## Maximum atomic spin moment and maximum gap near the Fermi level of point defects in crystals that contain nitrogen

For 12 point defects in crystals that contain nitrogen, the maximum atomic spin moment and maximum gap near the Fermi level were calculated at the SCAN level using VASP. The results are collected in the following table. The crystal structures were relaxed beforehand with PBEsol.

```
crystal     crystal structure                                               defect  max. spin moment of an atom (μB)  max. gap near the Fermi level (eV)
Ge3Sn3N8                   Pm           Ge vacancy (site 2 of 3), cell of 27 atoms                              0.79                               0.662
Si3N4                  P6_3/m                         Si vacancy, cell of 41 atoms                              0.74                               4.003
Ge3N4                    P31c           Ge vacancy (site 1 of 2), cell of 27 atoms                              0.66                               0.850
Al3InN4                 P-43m                         In vacancy, cell of 31 atoms                              0.49                               1.468
YAl7N8                   Cmmm                                              6.25% C                              0.29                               3.129
ScInN2                   R-3m                           Ge-doped, cell of 28 atoms                              0.24                               1.172
Si3Ge3N8                   Cc                           Ga-doped, cell of 28 atoms                              0.23                               3.301
Si2GeN4                    Cc            N vacancy (site 4 of 4), cell of 27 atoms                              0.22                               1.191
La2Si3N4O3            P-42_1m                                              8.33% B                              0.16                               2.755
Ga5InN6                    R3            N vacancy (site 3 of 4), cell of 23 atoms                              0.12                               1.812
Hf5SiN8                 F-43m                                               20% Al                              0.11                               1.683
ScAl2GaN4                  Pm  N vacancy (next to 3 Al and 1 Ga), cell of 31 atoms                              0.10                               2.002
```

At one end of the maximum gap near the Fermi level range stands the Si vacancy in Si3N4 with 4.003 eV. At the other end stands the Ge vacancy in Ge3Sn3N8 with 0.662 eV. The maximum gap near the Fermi level and the maximum atomic spin moment show no clear relation in this table. Split the table into the 5 crystals that contain silicon and the rest. The mean maximum gap near the Fermi level is 2.587 eV for the first group and 1.585 eV for the second.